Densities of states near the Fermi level of crystals of three elements

This table gathers calculated densities of states near the Fermi level for 13 crystals of three elements. The calculations were done in VASP with TPSS. The calculations start from structures that had already been relaxed with rev-vdW-DF2. We list the mean atomic mass for reference. It is worked out from the formula, not from the calculations.

```
crystal,DOS within 0.2 eV of the Fermi level (states/eV per atom),mean atomic mass (u)
InBN2 (P-6m2),0.12,38.4
VMoTe4 (P-6m2),0.22,109.5
VMoS4 (P-6m2),0.24,45.9
Ga2SbCl (P-6m2),0.24,74.2
Si2GeC2 (R3m),0.24,30.6
SnPbSe3 (R3m),0.28,112.6
WSnSe4 (P2/m),0.38,103.1
BSbN2 (P-6m2),0.45,40.1
PtReSe4 (P3m1),0.53,116.2
NbMoTe4 (P-6m2),0.57,116.5
CoAgO4 (Amm2),0.62,38.5
CoCuO4 (Amm2),0.70,31.1
NbTeSe (P6_3mc),1.00,99.8
```

Of the crystals in the table, NbTeSe has the highest density of states near the Fermi level, at 1.00 states/eV per atom, and InBN2 has the lowest density of states near the Fermi level, at 0.12 states/eV per atom. For these crystals, the mean atomic mass and the density of states near the Fermi level seem to vary independently of each other.